## Minimum optical phonon frequency and density of crystals that contain vanadium

The table below lists the minimum optical phonon frequency and density of 16 crystals that contain vanadium, calculated with MACE-MPA-0 in MACE 0.3.16.

<table>
<tr><th>crystal</th><th>min. optical phonon at Γ (cm⁻¹)</th><th>density (g/cm³)</th></tr>
<tr><td>VMoTe2 (P-3m1)</td><td>-83.8</td><td>7.7</td></tr>
<tr><td>TiV (WC type)</td><td>-82.9</td><td>5.3</td></tr>
<tr><td>La2VNiO6 (P4/mmm)</td><td>-57.3</td><td>6.6</td></tr>
<tr><td>YZr2V (P3m1)</td><td>-29.7</td><td>5.9</td></tr>
<tr><td>ZrHfV2Si4 (Pmm2)</td><td>63.5</td><td>6.4</td></tr>
<tr><td>HfVO4 (P-42_1m)</td><td>83.0</td><td>7.0</td></tr>
<tr><td>ScVMnCo (P4mm)</td><td>94.3</td><td>6.4</td></tr>
<tr><td>V2SiSnO8 (Imm2)</td><td>98.1</td><td>5.1</td></tr>
<tr><td>TaVC2 (P2/m)</td><td>102.4</td><td>10.4</td></tr>
<tr><td>VWC2 (P-4m2)</td><td>106.2</td><td>9.1</td></tr>
<tr><td>Li2VBiO6 (R3)</td><td>114.3</td><td>5.4</td></tr>
<tr><td>TiVSi4 (Amm2)</td><td>150.0</td><td>4.3</td></tr>
<tr><td>TiVFe2 (P4/mmm)</td><td>157.4</td><td>7.1</td></tr>
<tr><td>ScNb2VB4 (Amm2)</td><td>178.6</td><td>6.1</td></tr>
<tr><td>VAlO3 (R32)</td><td>180.0</td><td>4.3</td></tr>
<tr><td>VPtSi (half-Heusler)</td><td>211.9</td><td>9.4</td></tr>
</table>

The density did not follow the minimum optical phonon frequency in any clear way here. The minimum optical phonon frequency was highest for VPtSi (211.9 cm⁻¹) and lowest for VMoTe2 (-83.8 cm⁻¹). The table gave imaginary frequencies with a minus sign. Where these occurred, the structure in this form was not stable.